# Density and volume per atom for a set of crystals of space group Pmm2 that contain selenium

Using SIESTA with LDA, we calculated the density and volume per atom of 12 crystals of space group Pmm2 that contain selenium. The results are tabulated here. The formula alone determines the mean atomic mass listed in the table.

| crystal | density (g/cm³) | mean atomic mass (u) | volume per atom (Å³) |
|---|---|---|---|
| MgHgTeSe | 5.91 | 107.87 | 30.30 |
| NbW3Se8 | 8.92 | 106.35 | 19.79 |
| Ta2WMoSe8 | 8.68 | 106.12 | 20.30 |
| TaWMo2Se8 | 8.33 | 99.04 | 19.73 |
| NbW2MoSe8 | 8.26 | 99.03 | 19.91 |
| Li2HfPbSe4 | 6.65 | 89.43 | 22.32 |
| LiZr2BiSe6 | 5.14 | 87.22 | 28.18 |
| MgCdTeSe | 4.76 | 85.82 | 29.92 |
| MgZnTeSe | 4.52 | 74.06 | 27.20 |
| ZnBeTeSe | 5.45 | 70.24 | 21.39 |
| CsTiSeO | 4.59 | 68.94 | 24.95 |
| RbTiSeO | 3.99 | 57.08 | 23.77 |

Across the set, volume per atom spans 19.73 Å³ (TaWMo2Se8) to 30.30 Å³ (MgHgTeSe). Crystals with a larger volume per atom tend to have a lower density. For MgHgTeSe and RbTiSeO, the trend is reversed: 30.30 Å³ against 23.77 Å³ in volume per atom, but 5.91 g/cm³ against 3.99 g/cm³ in density, so the density of MgHgTeSe is higher. The higher density of MgHgTeSe compared with RbTiSeO, despite more volume per atom, follows from its heavier atoms: the mean atomic mass is 107.87 u against 57.08 u. Density is mean atomic mass divided by volume per atom. A mean volume per atom of 29.14 Å³ is found for the 3 crystals that contain magnesium. The remaining crystals average 22.26 Å³. In general, LDA gives volumes slightly below measured values and densities slightly above them.